**Band gap and density of crystals of space group I-4**

Each of the 9 crystals of space group I-4 in the table has its band gap and density listed, as calculated with optB88-vdW in CP2K.

| crystal | band gap (eV) | density (g/cm³) |
|---|---|---|
| ZnAu2SiSe4 | 0.0 | 6.732 |
| Ag2AsPN4 | 1.0 | 6.357 |
| ZnAg2SiSe4 | 0.7 | 5.176 |
| ZnCu2SiSe4 | 0.4 | 5.030 |
| GaInAg2S4 | 0.5 | 4.596 |
| LaLuNb2S8 | 0.9 | 4.442 |
| Zn2SiGeP4 | 1.2 | 3.666 |
| YPS4 | 1.6 | 2.955 |
| ScPS4 | 1.5 | 2.429 |

The band gap and the density tend to move in opposite directions: a larger band gap usually comes with a lower density. An exception appears with Ag2AsPN4 (band gap 1.0 eV, density 6.357 g/cm³) and GaInAg2S4 (band gap 0.5 eV, density 4.596 g/cm³): the crystal with the larger band gap, Ag2AsPN4, has the higher density.